# Computed density and volume per atom of crystals that contain tellurium

For 12 crystals that contain tellurium, I calculated the density and volume per atom with PBEsol, using VASP 6.6.1. The values are collected below. For clarity, the mean atomic mass is derived from the formula and is not a calculated result.

\begin{tabular}{lrrr}
\hline
crystal & density (g/cm³) & mean atomic mass (u) & volume per atom (Å³) \\
\hline
Pb3TeSeS (I4mm) & 8.10 & 143.37 & 29.387 \\
Lu3Te3N (P-62m) & 8.49 & 131.67 & 25.758 \\
Ge2PbTe3 (Immm) & 7.18 & 122.54 & 28.340 \\
Cu2HgSnTe4 (Fmm2) & 6.72 & 119.60 & 29.548 \\
AgInTe2 (C2/m) & 7.61 & 119.47 & 26.068 \\
Ge3PbTe4 (R3m) & 6.72 & 116.94 & 28.892 \\
Cd8Te3Se5 (P3m1) & 5.72 & 104.81 & 30.415 \\
Cd6Te3Se2S (P31m) & 5.65 & 103.94 & 30.522 \\
CaY2Te2Se2 (P2/m) & 4.91 & 90.15 & 30.500 \\
Al3GaTe4 (I-42m) & 5.29 & 82.63 & 25.961 \\
Sc6VTe2 (P-62m) & 4.86 & 63.99 & 21.868 \\
Mg2TeS (P4/mmm) & 3.96 & 52.07 & 21.842 \\
\hline
\end{tabular}

The largest volume per atom in the table belongs to Cd6Te3Se2S (30.522 Å³), and the smallest to Mg2TeS (21.842 Å³). The mean atomic mass does not follow the volume per atom in any recognisable pattern here.